**Crystals of space group R32 that contain tin: formation energy and lattice parameter c**

This table contains the formation energy and lattice parameter c of 6 crystals of space group R32 that contain tin. All values were obtained from calculations with PBE in the unnamed plane-wave code.

\begin{tabular}{lrr}
\hline
crystal & formation energy (eV/atom) & c (Å) \\
\hline
Zn5Sn & 0.09 & 18.32 \\
Cd5Sn & 0.05 & 16.82 \\
In5Sn & 0.02 & 16.25 \\
Hg5Sn & 0.05 & 15.91 \\
GeSnO3 & -1.14 & 14.11 \\
SrTi2SnO6 & -2.67 & 13.60 \\
\hline
\end{tabular}

The formation energy ranges from −2.67 eV/atom for SrTi2SnO6 to 0.09 eV/atom for Zn5Sn. In most cases, a higher formation energy is accompanied by a larger lattice parameter c. The tendency does not hold for Hg5Sn and In5Sn. The formation energy is 0.05 eV/atom for Hg5Sn and 0.02 eV/atom for In5Sn, but the lattice parameter c of Hg5Sn, 15.91 Å, is smaller than the 16.25 Å of In5Sn.